# Computed outward shift of the neighbours and maximum shift of a host atom across point defects in crystals that contain manganese

The table lists the outward shift of the neighbours and maximum shift of a host atom of 7 point defects in crystals that contain manganese, calculated with SevenNet-l3i5 in SevenNet.

| crystal | crystal structure | defect | mean outward shift of neighbours (Å) | max. shift of a host atom (Å) |
|---|---|---|---|---|
| MgTi2MnO6 | R3 | Ti-on-Mn antisite, cell of 40 atoms | −0.11 | 0.14 |
| Mn6FeCu | Pm-3 | Fe-on-Cu antisite, cell of 32 atoms | 0.01 | 0.01 |
| V2Mn2O7 | C2/m | O vacancy (4-fold site), cell of 32 atoms | 0.23 | 0.55 |
| MnFe2Ni5 | C222 | Fe vacancy, cell of 31 atoms | −0.03 | 0.07 |
| MgMnGe | P4/nmm | Ge-on-Mn antisite, cell of 24 atoms | 0.04 | 0.20 |
| MnAl2FeRh4 | P4/mmm | Mn-on-Al antisite (site 2 of 2), cell of 32 atoms | 0.01 | 0.01 |
| Na14Mn2O9 | P-3 | Na vacancy (site 1 of 3), cell of 24 atoms | 0.20 | 0.24 |

On the whole, the outward shift of the neighbours and the maximum shift of a host atom rise together, with a larger outward shift of the neighbours mostly matching a larger maximum shift of a host atom. A departure from this pattern appears for the Fe-on-Cu antisite in Mn6FeCu and the Ti-on-Mn antisite in MgTi2MnO6. The outward shift of the neighbours is larger for the Fe-on-Cu antisite in Mn6FeCu (0.01 Å) than for the Ti-on-Mn antisite in MgTi2MnO6 (−0.11 Å), yet the maximum shift of a host atom is smaller for the Fe-on-Cu antisite in Mn6FeCu (0.01 Å) than for the Ti-on-Mn antisite in MgTi2MnO6 (0.14 Å). The O vacancy in V2Mn2O7 shows the largest outward shift of the neighbours, 0.23 Å. At the other end, the Ti-on-Mn antisite in MgTi2MnO6 has the smallest outward shift of the neighbours, −0.11 Å.